The following table lists 6 crystals of space group P-6m2 together with their volume per atom, effective hole mass, density and effective electron mass, values that were obtained from PBE+D3(BJ) calculations carried out in CP2K.

| crystal | volume per atom (Å³) | hole mass (mₑ) | density (g/cm³) | electron mass (mₑ) |
|---|---|---|---|---|
| GaSe | 24.628 | 0.201 | 5.013 | 0.10 |
| CsRbMg2Cl6 | 27.662 | 1.804 | 2.880 | 0.38 |
| AlB3As4 | 19.844 | 0.478 | 3.756 | 0.30 |
| AlB3N4 | 10.224 | 2.332 | 2.344 | 0.88 |
| AlB3P4 | 17.396 | 0.552 | 2.187 | 0.29 |
| In2SeS | 28.050 | 0.156 | 5.042 | 0.09 |

The largest volume per atom in the table is found for In2SeS, namely 28.050 Å³, and the smallest for AlB3N4, namely 10.224 Å³. As a rough tendency, rather than a strict rule, the volume per atom is larger for those crystals whose density is higher.

An exception can be seen in GaSe compared with CsRbMg2Cl6, since GaSe has a higher density (5.013 g/cm³ as opposed to 2.880 g/cm³) but a smaller volume per atom (24.628 Å³ as opposed to 27.662 Å³). For any crystal, the mean atomic mass divided by the volume per atom gives the density. Expressing the mass in u and the volume in Å³, a factor of 1.6605 converts this ratio to g/cm³. For the 3 crystals that contain boron, the volume per atom averages 15.821 Å³, whereas for the remaining crystals it averages 26.780 Å³.